**Overview of Debye temperature, longitudinal speed of sound and mean nearest-neighbour distance in crystals that contain aluminium**

The values of Debye temperature, longitudinal speed of sound and mean nearest-neighbour distance shown here for 8 crystals that contain aluminium come from SevenNet-l3i5 calculations carried out in SevenNet.

```
crystal              elastic Debye temperature (K)  longitudinal speed of sound (km/s)  mean nearest-neighbour distance (Å)
ScAlGaN3 (Imm2)                             681.90                                8.27                                2.076
AlInCu2O4 (C2/m)                            439.68                                6.18                                1.909
Al4Co3Ni2Ru3 (P2/m)                         436.08                                6.13                                2.487
Al5NiCu (Cm)                                396.86                                5.98                                2.535
AlGa5P5N (Cm)                               390.62                                5.79                                2.250
Al10GaInAs12 (Amm2)                         322.37                                5.17                                2.489
TiAlPtW (P4mm)                              302.16                                4.79                                2.688
LaAlGe (I4_1md)                             287.58                                4.69                                2.756
```

If the table is put in order of longitudinal speed of sound, it is also in order of Debye temperature, without a single exception. In this set, LaAlGe has the lowest longitudinal speed of sound, at 4.69 km/s, and ScAlGaN3 the highest longitudinal speed of sound, at 8.27 km/s.